Table of defect formation energy, density of states near the Fermi level and maximum shift of a host atom for point defects in crystals that contain germanium

Listed below are 10 point defects in crystals that contain germanium with their defect formation energy, density of states near the Fermi level and maximum shift of a host atom. All values were calculated with r2SCAN in the unnamed plane-wave code.

```
crystal      crystal structure                                             defect  defect formation energy (eV)  DOS within 0.4 eV of the Fermi level (states/eV per atom)  max. shift of a host atom (Å)
GeSn2Te4                  C2/m                  Kr interstitial, cell of 36 atoms                          2.47                                                       0.40                            3.1
SiGe2Sn                     Pm                  Si interstitial, cell of 25 atoms                          3.21                                                       0.12                            2.1
Si4GeC3                  P-4m2                   F interstitial, cell of 33 atoms                         -1.79                                                       0.14                            1.4
CuGeAsSe                   R3m                  Se interstitial, cell of 29 atoms                          2.26                                                       0.29                            1.2
GePb2                    I-4m2        Pb vacancy (next to 4 Ge), cell of 29 atoms                          1.61                                                       0.37                            0.9
Si6GeC5                   Pmm2   Ge-on-C antisite (site 1 of 3), cell of 48 atoms                          3.88                                                       0.07                            0.4
TiGe2                     Fddd                       Ti vacancy, cell of 35 atoms                          2.08                                                       0.42                            0.1
Ti6SiGe2                 P-62m                Ti-on-Ge antisite, cell of 54 atoms                          3.30                                                       0.67                            0.1
Si4Ge3Sn4C5                 Pm  Ge-on-Si antisite (site 2 of 4), cell of 32 atoms                          0.71                                                       0.12                            0.1
Hf3Ge2                  P4/mbm                       Ge vacancy, cell of 29 atoms                          1.54                                                       0.65                            0.1
```

Of all crystals listed, the Ge-on-C antisite in Si6GeC5 has the highest defect formation energy, at 3.88 eV, and the F interstitial in Si4GeC3 the lowest, at -1.79 eV. No clear relation between the defect formation energy and the maximum shift of a host atom can be seen in this table. For the 3 crystals that contain carbon, the mean defect formation energy is 0.93 eV. For the remaining ones, it is 2.35 eV.

Only neutral defects were considered, and their energies were obtained for atoms exchanged with the pure elements.